**Calculated Fermi velocity and density of states near the Fermi level of crystals of the CdI2 type**

This section turns to 6 crystals of the CdI2 type, whose Fermi velocity and density of states near the Fermi level were computed with LDA as implemented in Quantum ESPRESSO and are listed in the table that follows. The geometries were not relaxed anew here, but taken from an earlier relaxation with PBE. The mean atomic mass listed in the table is not a result of the calculations but follows directly from the chemical formula.

```json
[
  {"crystal": "In2F", "mean atomic mass (u)": 83, "mean Fermi velocity (×10⁵ m/s)": 9.54, "DOS within 0.2 eV of the Fermi level (states/eV per atom)": 0.32},
  {"crystal": "Ta2N", "mean atomic mass (u)": 125, "mean Fermi velocity (×10⁵ m/s)": 6.48, "DOS within 0.2 eV of the Fermi level (states/eV per atom)": 0.39},
  {"crystal": "Al2Co", "mean atomic mass (u)": 38, "mean Fermi velocity (×10⁵ m/s)": 4.38, "DOS within 0.2 eV of the Fermi level (states/eV per atom)": 0.64},
  {"crystal": "Mg2Co", "mean atomic mass (u)": 36, "mean Fermi velocity (×10⁵ m/s)": 2.81, "DOS within 0.2 eV of the Fermi level (states/eV per atom)": 1.01},
  {"crystal": "Fe2Ni", "mean atomic mass (u)": 57, "mean Fermi velocity (×10⁵ m/s)": 2.88, "DOS within 0.2 eV of the Fermi level (states/eV per atom)": 1.01},
  {"crystal": "FeCo2", "mean atomic mass (u)": 58, "mean Fermi velocity (×10⁵ m/s)": 2.92, "DOS within 0.2 eV of the Fermi level (states/eV per atom)": 1.08}
]
```

Broadly speaking, the density of states near the Fermi level falls as the Fermi velocity rises in this set, so that crystals with a higher Fermi velocity mostly show a lower density of states near the Fermi level. FeCo2 runs against this tendency: its Fermi velocity of 2.92 ×10⁵ m/s is higher than that of Mg2Co (2.81 ×10⁵ m/s), yet its density of states near the Fermi level, 1.08 states/eV per atom, is higher than the 1.01 states/eV per atom found for Mg2Co.